### Density of states near the Fermi level and Fermi velocity calculated for crystals that contain copper

The density of states near the Fermi level and Fermi velocity shown here were obtained from r2SCAN+D3(BJ) calculations in VASP for 10 crystals that contain copper. For the geometry, structures that had previously been relaxed with r2SCAN were used.

```
crystal               DOS within 0.2 eV of the Fermi level (states/eV per atom)  mean Fermi velocity (×10⁵ m/s)
AlCu3 (Fm-3m)                                                             0.254                          12.304
Al2Cu (antifluorite)                                                      0.269                          11.858
Cu2Pb (I4/mmm)                                                            0.390                           9.708
ZnCuTeS (R3m)                                                             0.584                           4.268
MgCu2 (I4/mmm)                                                            0.319                          10.408
CuPbS2 (P4/mmm)                                                           0.554                           5.033
AlCuAg (I4mm)                                                             0.213                          11.489
CuPbSe2 (P4/mmm)                                                          0.581                           5.220
Ga2Cu (P4/mmm)                                                            0.236                          11.842
Cu2AgSn (P-6m2)                                                           0.396                           9.891
```

At the top end, the density of states near the Fermi level of ZnCuTeS was 0.584 states/eV per atom. At the bottom end was AlCuAg, with a density of states near the Fermi level of 0.213 states/eV per atom. When the crystals were compared, those with a higher density of states near the Fermi level mostly had a lower Fermi velocity. This did not hold for AlCu3 and AlCuAg. The density of states near the Fermi level of AlCu3 was higher, 0.254 states/eV per atom against 0.213 states/eV per atom, yet its Fermi velocity was higher, 12.304 ×10⁵ m/s against 11.489 ×10⁵ m/s. Splitting the table into the 3 crystals that contain aluminium and the rest gave a mean density of states near the Fermi level of 0.245 states/eV per atom for the first group and 0.437 states/eV per atom for the second.